This section looks at 11 crystals of space group R3m. For each of them, the density, shear modulus and Poisson's ratio were calculated with SevenNet-0, using SevenNet.

| crystal | density (g/cm³) | shear modulus (GPa) | Poisson's ratio |
|---|---|---|---|
| HfTaVC2 | 11.27 | 68.97 | 0.368 |
| Hf2Nb2CrN5 | 10.10 | 47.89 | 0.409 |
| HfVMoC2 | 9.41 | 74.16 | 0.362 |
| In7Cu4Sb | 7.34 | 10.42 | 0.413 |
| BaZrNi2Sb2 | 6.57 | 21.92 | 0.331 |
| AlAuTe2 | 6.36 | 8.29 | 0.413 |
| ZnSnTeSe | 5.70 | 14.15 | 0.343 |
| ZnBe2Cd2Te5 | 5.41 | 13.61 | 0.359 |
| ScFeSb2O6 | 5.03 | 24.16 | 0.342 |
| Cs3RbLi2In2Cl12 | 3.27 | 5.22 | 0.343 |
| K2Na3CuSb2 | 3.11 | 6.37 | 0.326 |

HfTaVC2 has the highest density in the table (11.27 g/cm³), while the lowest density belongs to K2Na3CuSb2 (3.11 g/cm³). Crystals with a higher shear modulus mostly have a higher density as well, although this is a tendency and not a strict rule. ScFeSb2O6 departs from this tendency: its shear modulus is higher than that of In7Cu4Sb (24.16 GPa against 10.42 GPa), yet its density is lower (5.03 g/cm³ against 7.34 g/cm³).

These results do not show whether each crystal can be produced in practice, and some of the structures exist only on paper.